**Volume per atom and net spin moment per atom of crystals that contain titanium**

We calculate the volume per atom and net spin moment per atom of 7 crystals that contain titanium with PBEsol, using VASP, and collect the results below.

| crystal | volume per atom (Å³) | net moment per atom (μB) |
|---|---|---|
| Ti3VO6 (Pm) | 10.42 | 0.01 |
| Ti2TaNbO8 (Immm) | 11.06 | 0.08 |
| TiTaO4 (Cmmm) | 11.11 | 0.10 |
| ZrTiV2O8 (C222) | 11.67 | 0.16 |
| TiPbN2 (P-6m2) | 15.10 | 0.25 |
| TiNbV2O8 (Cmm2) | 10.39 | 0.25 |
| TiCr2MoN4 (P2/m) | 9.01 | 0.50 |

The table shows no clear relation between the net spin moment per atom and the volume per atom. TiPbN2 tops the table in volume per atom with 15.10 Å³. TiCr2MoN4 sits at the bottom with 9.01 Å³.